# Table of elastic constant C44, longitudinal speed of sound and minimum optical phonon frequency: crystals that contain zinc

This table holds elastic constant C44, longitudinal speed of sound and minimum optical phonon frequency of 9 crystals that contain zinc, all worked out by calculation in LAMMPS with Stillinger-Weber.

| crystal | C44 (GPa) | longitudinal speed of sound (km/s) | min. optical phonon at Γ (cm⁻¹) |
|---|---|---|---|
| Zn2CdHg3Te6 (P3m1) | 14 | 3.14 | 19.2 |
| ZnCd2Hg3Te6 (P3m1) | 14 | 3.10 | 20.0 |
| Zn5HgTe3Se3 (P3m1) | 22 | 4.13 | 27.1 |
| Zn5CdTe3Se3 (P3m1) | 24 | 4.34 | 30.6 |
| ZnHg3Se2S2 (P3m1) | 22 | 3.63 | 35.1 |
| ZnHg5Te6 (P31m) | 14 | 2.88 | 40.1 |
| Zn5TeS4 (R3m) | 25 | 5.86 | 45.5 |
| Zn3Te2S (P3m1) | 26 | 4.89 | 55.4 |
| Zn4TeSe3 (P-43m) | 39 | 4.66 | 106.5 |

As a rule, though with exceptions, a crystal with a higher longitudinal speed of sound here also has a higher elastic constant C44. Zn5TeS4 and Zn4TeSe3 are an exception. The longitudinal speed of sound of Zn5TeS4, 5.86 km/s, exceeds that of Zn4TeSe3, 4.66 km/s, yet the elastic constant C44 of Zn5TeS4 is lower: 25 GPa against 39 GPa. Among the crystals, the 5 that contain mercury average 17 GPa in elastic constant C44. The others average 28 GPa.